**Results for films with (110) faces, density of states near the Fermi level and work function**

The table below lists the density of states near the Fermi level and work function of 11 films with (110) faces, all calculated with PBEsol in GPAW 26.7.0. Before these calculations, all structures had been relaxed with PBE.

```
crystal       crystal structure                    film  DOS within 0.2 eV of the Fermi level (states/eV per atom)  work function (eV)
Pt(110)                     fcc                   9.8 Å                                                       1.92               5.396
AlCo(110)                     –  8 Å, Al at the surface                                                       0.74               4.943
Al2PtRh(110)             P4/mmm                  11.0 Å                                                       0.37               4.886
AlPd(110)             CsCl type                   6.5 Å                                                       0.44               4.805
Mo(110)                     bcc                   8.9 Å                                                       0.97               4.695
Nb(110)                     bcc                   9.4 Å                                                       1.35               4.595
Al4CuPt(110)               Cmme                   8.9 Å                                                       0.42               4.534
TaC(110)              rock salt                   6.3 Å                                                       0.41               4.267
TiAl4(110)                 C2/m                   9.0 Å                                                       0.67               4.209
Nb3Mo4(110)                C2/m                   9.2 Å                                                       1.03               3.852
ZrS(110)                      –   8 Å, S at the surface                                                       0.55               3.163
```

Looking at the work function, the extremes are Pt(110) at 5.396 eV and ZrS(110) at 3.163 eV. In this table the work function and the density of states near the Fermi level show no clear relation to each other. The mean work function is 4.939 eV over the 3 crystals that contain platinum and 4.316 eV over the others. Nb(110) and Al4CuPt(110) have nearly the same work function (4.595 eV and 4.534 eV), yet their density of states near the Fermi level differs clearly, at 1.35 states/eV per atom and 0.42 states/eV per atom.